### Table of minimum optical phonon frequency, volume per atom, maximum zone-centre phonon frequency without LO shift and formation energy for crystals of three elements

For 7 crystals of three elements, the table gives the minimum optical phonon frequency, volume per atom, maximum zone-centre phonon frequency without LO shift and formation energy calculated with PBE in the unnamed code.

```
crystal	structure	min. optical phonon at Γ (cm⁻¹)	volume per atom (Å³)	max. phonon at Γ, no LO shift (cm⁻¹)	formation energy (eV/atom)
Ga5BiSb4	I-4m2	34.6	30.67	211	-0.1243
Sc4Se3S	Pm-3m	53.4	19.85	247	-1.6508
GaInSb2	C2/m	19.2	26.14	131	0.0243
ZrIrP2	P4/nmm	55.4	16.10	357	-0.8073
ZrPtSn	half-Heusler	160.5	21.96	183	-1.0255
Si7SnC8	R3m	78.6	11.18	923	-0.0621
LaAl3Hg	I4mm	42.7	22.11	330	-0.3954
```

With 923 cm⁻¹, Si7SnC8 has the highest maximum zone-centre phonon frequency without LO shift listed, while GaInSb2 has the lowest at 131 cm⁻¹. As a rule, a higher maximum zone-centre phonon frequency without LO shift goes with a smaller volume per atom in this table, though not in every case. Not every pair follows this. For Ga5BiSb4, the maximum zone-centre phonon frequency without LO shift is higher than for GaInSb2 (211 cm⁻¹ against 131 cm⁻¹), but the volume per atom is larger (30.67 Å³ against 26.14 Å³).

As is usual for PBE, the volumes here are likely slightly larger than measured and the densities slightly lower.